Table of Young's modulus and c-axis lattice thermal conductivity at 300 K for crystals of space group P3m1

Listed here are 6 crystals of space group P3m1 with their Young's modulus and c-axis lattice thermal conductivity at 300 K. The values were calculated with PET-OMAD-S, using UPET.

<table>
<tr><th>crystal</th><th>Young's modulus (GPa)</th><th>c-axis lattice thermal conductivity at 300 K (W/(m K))</th></tr>
<tr><td>Cd2HgTe3</td><td>33</td><td>1.2</td></tr>
<tr><td>InCuSe2</td><td>50</td><td>2.8</td></tr>
<tr><td>Zn6Te3Se2S</td><td>66</td><td>5.8</td></tr>
<tr><td>MgCd2S3</td><td>46</td><td>6.6</td></tr>
<tr><td>InAlN2</td><td>185</td><td>61.0</td></tr>
<tr><td>Al2GaN3</td><td>275</td><td>83.2</td></tr>
</table>

The Young's modulus ranges from 33 GPa for Cd2HgTe3 to 275 GPa for Al2GaN3. Crystals with a higher Young's modulus tend to have a higher c-axis lattice thermal conductivity at 300 K as well, although the relation is not strict. The tendency does not hold for InCuSe2 and MgCd2S3. With a Young's modulus of 50 GPa, InCuSe2 exceeds MgCd2S3 (46 GPa), while its c-axis lattice thermal conductivity at 300 K of 2.8 W/(m K) is lower than the 6.6 W/(m K) of MgCd2S3.